The following table covers 14 crystals that contain bismuth. Their density and mean nearest-neighbour distance are not measured values but results of PBEsol calculations that I carried out with the unnamed plane-wave code. The mean atomic mass in the table is not a result of the calculations but follows from the chemical formula.

```
crystal,mean atomic mass (u),density (g/cm³),mean nearest-neighbour distance (Å)
NbBiSe4 (Cmmm),103,6.227,2.601
Al2BiP (R3m),73,4.755,2.469
AlIrBi2O6 (P4/mmm),73,10.552,2.066
MgCuBi (P4/nmm),99,7.897,2.777
Pb2Bi2Te5 (Cm),163,7.787,3.063
Gd2BiO2 (I4/mmm),111,9.127,2.502
In4Bi3Sb (P-43m),151,6.762,2.867
Bi2Se2S (Pnma),122,7.562,2.751
K3In3Bi2 (P-6m2),110,5.043,3.277
ErBi2ClO4 (P4/mmm),86,8.762,2.376
ScGeBiTe4 (I-4m2),120,6.484,2.909
GaCu2BiSe4 (I-4),90,6.191,2.453
AlGa2InBiSbAs2 (Pm),95,5.712,2.535
Zr3Bi (P6_3/mmc),121,9.026,3.101
```

Crystals with a higher mean atomic mass mostly have a larger mean nearest-neighbour distance as well. Compared with K3In3Bi2, In4Bi3Sb has a higher mean atomic mass, 151 u against 110 u. Its mean nearest-neighbour distance, however, is smaller: 2.867 Å for In4Bi3Sb and 3.277 Å for K3In3Bi2. Gd2BiO2 and MgCuBi also depart from the tendency. Although the mean atomic mass of Gd2BiO2 is higher, at 111 u compared with 99 u for MgCuBi, its mean nearest-neighbour distance (2.502 Å) is smaller than that of MgCuBi (2.777 Å). K3In3Bi2 has the largest mean nearest-neighbour distance in the table, at 3.277 Å, while AlIrBi2O6 has the smallest, at 2.066 Å.